## Table of lattice parameter b, density and lattice parameter c for crystals of space group Ama2 that contain tellurium

This table gives lattice parameter b, density and lattice parameter c for 14 crystals of space group Ama2 that contain tellurium. None of these values are measured. They come from PBEsol calculations carried out in VASP 6.6.1. Keep in mind that the mean atomic mass is taken from the formula and is not an outcome of the calculations.

```
crystal      mean atomic mass (u)  b (Å)  density (g/cm³)   c (Å)
AlCuTe2                        86   8.47            5.323  11.970
Zn2AlCuTe4                     91   8.53            5.530  12.073
Al2CuAgTe4                     92   8.63            5.335  12.244
ZnCu2GeTe4                     97   8.46            6.042  11.889
MgAg2SiTe4                     97   8.76            5.290  11.893
ZnCdSiTe4                     102   8.87            5.416  11.188
CdCu2GeTe4                    103   8.62            6.086  12.150
MgAg2GeTe4                    103   8.92            5.498  12.416
GaAgTe2                       108   8.83            5.965  12.327
ZnCuAgSnTe4                   108   8.75            6.087  12.276
MgAg2SnTe4                    109   9.05            5.523  12.695
ZnAg2SnTe4                    114   8.92            6.028  12.570
Cu2HgGeTe4                    114   8.63            6.694  12.127
Cu2HgSnTe4                    120   8.75            6.736  12.386
```

The mean atomic mass and the lattice parameter c tend to go together in this table: a higher mean atomic mass usually comes with a larger lattice parameter c. Cu2HgGeTe4 and MgAg2GeTe4 go against this trend. Cu2HgGeTe4 has the higher mean atomic mass of the two (114 u against 103 u), yet its lattice parameter c (12.127 Å) is smaller than that of MgAg2GeTe4 (12.416 Å). ZnCdSiTe4 is a further exception. Its mean atomic mass is higher than that of Zn2AlCuTe4 (102 u against 91 u), yet its lattice parameter c is smaller than that of Zn2AlCuTe4 (11.188 Å against 12.073 Å). The mean lattice parameter c is 12.482 Å for the 4 crystals that contain tin and 12.028 Å for all others. The series MgAg2SiTe4 11.893 Å, MgAg2GeTe4 12.416 Å, MgAg2SnTe4 12.695 Å replaces one element by the next one down its group each time. The lattice parameter c goes up at each step. Of all the crystals listed, MgAg2SnTe4 has the largest lattice parameter c, at 12.695 Å. The smallest value belongs to ZnCdSiTe4, at 11.188 Å.